Films that contain germanium: surface energy and mean nearest-neighbour distance

For 9 films that contain germanium I calculated surface energy and mean nearest-neighbour distance with PET-OMat-S. The runs were done in UPET 0.3.1, and the results are in the table.

| crystal | crystal structure | film | surface energy (J/m²) | mean nearest-neighbour distance (Å) |
|---|---|---|---|---|
| W3Si5Ge(010) | Fmm2 | 20.5 Å | 2.02 | 2.5758 |
| Ni3Ge2(11-20) | P-6m2 | 3.9 Å | 1.16 | 2.3895 |
| YAlGe(010) | Cmcm | 20.6 Å | 1.16 | 2.8225 |
| VCo6Ge6(10-11) | P6/mmm | 3.7 Å | 1.33 | 2.3132 |
| MgGeN2(11-20) | P3m1 | 9.7 Å | 1.05 | 1.8701 |
| Ni2Ru2SiGe(11-20) | P3m1 | 6.2 Å | 1.56 | 2.4275 |
| Si2GeSnC2(010) | Cm | 7.0 Å | 1.17 | 1.9784 |
| GeSnSeS(11-20) | R3m | 6.0 Å | 0.33 | 2.5156 |
| Y2Ni2Ge(100) | Immm | 6.1 Å | 1.27 | 2.5771 |

The highest surface energy in the table belongs to W3Si5Ge(010) (2.02 J/m²), the lowest to GeSnSeS(11-20) (0.33 J/m²). There is no discernible trend of mean nearest-neighbour distance with surface energy among these entries. Mean surface energy: 1.58 J/m² for the 3 crystals that contain silicon, 1.05 J/m² for the remaining ones.